For 7 crystals of three elements, the maximum atomic spin moment, maximum zone-centre phonon frequency without LO shift, minimum optical phonon frequency and volume per atom given below were calculated with PBE in the unnamed code.

| crystal | max. spin moment of an atom (μB) | max. phonon at Γ, no LO shift (cm⁻¹) | min. optical phonon at Γ (cm⁻¹) | volume per atom (Å³) |
|---|---|---|---|---|
| Fe2CoSi (P4/mmm) | 2.193 | 342.21 | 157.8 | 11.159 |
| TaVO4 (Cmmm) | 1.424 | 693.56 | 68.9 | 11.255 |
| Cu2SnO4 (spinel) | 0.630 | 556.36 | 67.8 | 11.758 |
| In2CuO4 (spinel) | 0.593 | 509.76 | 73.5 | 13.198 |
| TiCo2Pd (P4mm) | 1.892 | 240.83 | 108.6 | 13.332 |
| Zn2RhRu (Heusler) | 0.568 | 223.80 | 134.6 | 13.818 |
| PrNi2Si2 (I4/mmm) | 1.924 | 358.67 | 106.4 | 15.657 |

- The minimum optical phonon frequency ranges from 67.8 cm⁻¹ for Cu2SnO4 to 157.8 cm⁻¹ for Fe2CoSi.
- The minimum optical phonon frequency broadly decreases as the maximum zone-centre phonon frequency without LO shift increases across the table.
- Fe2CoSi is an exception: its maximum zone-centre phonon frequency without LO shift is higher than that of TiCo2Pd (342.21 cm⁻¹ against 240.83 cm⁻¹), yet its minimum optical phonon frequency is higher (157.8 cm⁻¹ against 108.6 cm⁻¹).
- A mean minimum optical phonon frequency of 70.1 cm⁻¹ is found for the 3 crystals that contain oxygen, compared with 126.8 cm⁻¹ for all others.